The values in the following table, the density of states near the Fermi level and formation energy of 12 crystals of four elements, were obtained from PBEsol calculations in GPAW.

| crystal | structure | DOS within 0.2 eV of the Fermi level (states/eV per atom) | formation energy (eV/atom) |
|---|---|---|---|
| ZrNbNi4Si4 | Cmmm | 0.608 | -0.76 |
| La2TiGaS6 | Fm-3m | 0.542 | -1.37 |
| LiInCuAu | F-43m | 0.258 | -0.30 |
| Cu2Au2BiSb | I4mm | 0.415 | -0.01 |
| TaWMo2C4 | P-6m2 | 0.296 | -0.07 |
| K2ZrWO6 | P4/mmm | 0.098 | -2.51 |
| TaCrMo2N4 | P-6m2 | 0.463 | -0.75 |
| Zr2Ti2NbN5 | C2/m | 0.384 | -1.76 |
| YTlCdN2 | Pmm2 | 0.046 | -0.11 |
| BaSrZr2Te6 | P-6m2 | 0.425 | -1.10 |
| In2Cu2Ag2Au3 | P3m1 | 0.273 | -0.08 |
| Cs2HgBiCl6 | P4/mmm | 0.195 | -1.33 |

Sorting the crystals by formation energy leaves their density of states near the Fermi level without any recognisable pattern.